**Values of degree of spin polarisation near the Fermi level, volume per atom and net spin moment per atom calculated for crystals that contain nickel**

For 9 crystals that contain nickel, the degree of spin polarisation near the Fermi level, volume per atom and net spin moment per atom given below were calculated with PBEsol in Quantum ESPRESSO 7.5.

```
crystal             degree of spin polarisation (%)  volume per atom (Å³)  net moment per atom (μB)
FeNi3Pt4 (P4mm)                                  48                 13.01                      0.80
Al4CoNi2Ru (Pmmm)                                 4                 12.01                      0.02
Fe2CoNi3Pt2 (Pmm2)                               44                 11.92                      1.31
Y2NiO4 (I4/mmm)                                  62                 11.46                      0.06
Fe2Ni5Pt (P4/mmm)                                59                 11.29                      1.19
Co3Ni2Ru (Pmmm)                                  34                 10.96                      1.01
FeCoNi (Imm2)                                    71                 10.68                      1.62
Co3Ni2 (C2/m)                                    68                 10.38                      1.27
LiNiO2 (R-3m)                                   100                  8.25                      0.25
```

At the top of the volume per atom scale stands FeNi3Pt4 with 13.01 Å³, at the bottom LiNiO2 with 8.25 Å³. Crystals with a larger volume per atom tend to have a lower degree of spin polarisation near the Fermi level. FeNi3Pt4 is an exception: its volume per atom is larger than that of Co3Ni2Ru (13.01 Å³ against 10.96 Å³), yet its degree of spin polarisation near the Fermi level is higher (48 % against 34 %). Al4CoNi2Ru and Fe2CoNi3Pt2 have nearly the same volume per atom, 12.01 Å³ and 11.92 Å³, but clearly different values of degree of spin polarisation near the Fermi level, 4 % and 44 %. Of the crystals listed, 3 contain platinum. Their volume per atom averages 12.07 Å³, that of the others 10.62 Å³.